Table of formation energy, volume per atom and density for crystals of two elements

The table lists formation energy, volume per atom and density for 7 crystals of two elements, calculated with PET-MAD-S 1.6+D3(BJ) in UPET. The column of mean atomic mass was taken from the formulas, not computed.

| crystal | structure | formation energy (eV/atom) | volume per atom (Å³) | mean atomic mass (u) | density (g/cm³) |
|---|---|---|---|---|---|
| GaSe | P6_3mc | -0.6898 | 24.396 | 74.35 | 5.1 |
| Al4C3 | R-3m | -0.2418 | 11.385 | 20.57 | 3.0 |
| Ge3N4 | P31c | -0.2384 | 12.266 | 39.13 | 5.3 |
| MgSe | wurtzite | -1.4719 | 25.937 | 51.64 | 3.3 |
| CaC2 | C2/c | -0.1937 | 16.149 | 21.37 | 2.2 |
| LaBr3 | P6_3/m | -2.5274 | 30.793 | 94.66 | 5.1 |
| CdSe | P3_221 | -0.6737 | 24.744 | 95.69 | 6.4 |

- CdSe has the highest density in the table, 6.4 g/cm³, and CaC2 the lowest, 2.2 g/cm³.
- Crystals with a higher mean atomic mass mostly have a higher density as well.
- The trend breaks for GaSe and Ge3N4. Although the mean atomic mass of GaSe is higher, at 74.35 u against 39.13 u, its density of 5.1 g/cm³ is lower than the 5.3 g/cm³ of Ge3N4.
- The heavier atoms of GaSe do not make it denser than Ge3N4. Each atom in GaSe occupies 24.396 Å³, against 12.266 Å³ in Ge3N4, and density is mean atomic mass over volume per atom.